For 10 crystals that contain carbon, the transverse speed of sound, minimum optical phonon frequency and density were calculated with MACE-MPA-0, using MACE. The results are given in the table below.

| crystal | transverse speed of sound (km/s) | min. optical phonon at Γ (cm⁻¹) | density (g/cm³) |
|---|---|---|---|
| HfTa3C4 (Pm-3m) | 4.05 | 131.78 | 13.9 |
| Ta2NbC3 (Cmcm) | 4.13 | 112.85 | 12.1 |
| Ta2NbC3 (Immm) | 4.14 | 102.35 | 12.0 |
| ZrHf3C3N (Pmmm) | 4.23 | 111.54 | 11.3 |
| Hf3TiC4 (Cmmm) | 4.26 | 127.59 | 10.9 |
| NbWSiC (P4/mmm) | 2.87 | −249.58 | 9.8 |
| TaNbSiC (Pmm2) | 2.30 | 70.35 | 9.0 |
| TaNb3C4 (P-6m2) | 3.07 | 99.64 | 8.0 |
| Ti2RuC (P6_3/mmc) | 2.65 | 37.98 | 6.8 |
| Zr3VCN3 (Amm2) | 4.21 | 87.37 | 6.8 |

- For the 3 crystals that contain hafnium, the density averages 12.0 g/cm³. The other crystals average 9.2 g/cm³.
- The minimum optical phonon frequency broadly follows the density: where the density is higher, the minimum optical phonon frequency is mostly higher too.
- An exception is found in NbWSiC and Zr3VCN3: although the density of NbWSiC is higher (9.8 g/cm³ against 6.8 g/cm³), its minimum optical phonon frequency is lower than that of Zr3VCN3 (−249.58 cm⁻¹ against 87.37 cm⁻¹).

A remark on the table: any negative phonon frequency represents an imaginary one. The structure in question is therefore not stable as given. Whether all of these crystals can actually be made is not settled by calculations of this kind, and some exist only on paper.